Single layers: mean nearest-neighbour distance and in-plane Young's modulus

The following table holds calculated values. It gives the mean nearest-neighbour distance and in-plane Young's modulus for 12 single layers. The calculations used PET-OMAD-S+D3(BJ) in UPET 0.3.1.

\begin{tabular}{lrr}
\hline
crystal & mean nearest-neighbour distance (Å) & in-plane Young's modulus (N/m) \\
\hline
ZnSnBr6 & 2.591 & 22 \\
Ga6Te3Se2S & 2.463 & 63 \\
Ga6Te3SeS2 & 2.456 & 63 \\
Al3BP4 & 2.055 & 67 \\
Ga2TeSe & 2.480 & 63 \\
W3TeSe5 & 2.536 & 116 \\
W3Te2Se4 & 2.559 & 110 \\
SnS2 & 2.560 & 67 \\
InTe & 2.782 & 43 \\
SnSe2 & 2.698 & 58 \\
PtTe2 & 2.668 & 40 \\
BP & 1.844 & 131 \\
\hline
\end{tabular}

The largest mean nearest-neighbour distance belongs to InTe. The smallest mean nearest-neighbour distance belongs to BP. Crystals with a larger mean nearest-neighbour distance mostly have a lower in-plane Young's modulus. Compare W3Te2Se4 with Ga6Te3SeS2. The mean nearest-neighbour distance is larger for W3Te2Se4 (2.559 Å against 2.456 Å). The in-plane Young's modulus is higher for W3Te2Se4 (110 N/m against 63 N/m). This runs against the tendency. W3TeSe5 and SnS2 have nearly the same mean nearest-neighbour distance, 2.536 Å and 2.560 Å. Their in-plane Young's modulus differs clearly, with 116 N/m against 67 N/m.